The table lists the calculated mean nearest-neighbour distance and density of states near the Fermi level of 7 crystals that contain rhodium, obtained at the OFR2 level with VASP. The average atomic mass came from the formula alone, not from the calculations.

| crystal | structure | mean nearest-neighbour distance (Å) | DOS within 0.2 eV of the Fermi level (states/eV per atom) | mean atomic mass (u) |
|---|---|---|---|---|
| PtRh | P4/mmm | 2.725 | 1.7 | 149 |
| VRh | CsCl type | 2.612 | 1.3 | 77 |
| AlRh7 | Fm-3m | 2.673 | 1.0 | 93 |
| Hf2Al3Rh | R-3m | 2.706 | 0.7 | 90 |
| VRh3 | Cu3Au type | 2.660 | 0.6 | 90 |
| Zr3Al3PdRh2 | P-62m | 2.654 | 0.5 | 74 |
| TiAl5Rh | P4/mmm | 2.569 | 0.4 | 41 |

No crystal in the table exceeded the mean nearest-neighbour distance of PtRh, which came to 2.725 Å, and none fell below the 2.569 Å of TiAl5Rh. The mean atomic mass and the mean nearest-neighbour distance tended to go up together in this table. One exception was VRh compared with Zr3Al3PdRh2. Its mean atomic mass was higher, at 77 u versus 74 u, but its mean nearest-neighbour distance, at 2.612 Å, was smaller than the 2.654 Å of Zr3Al3PdRh2.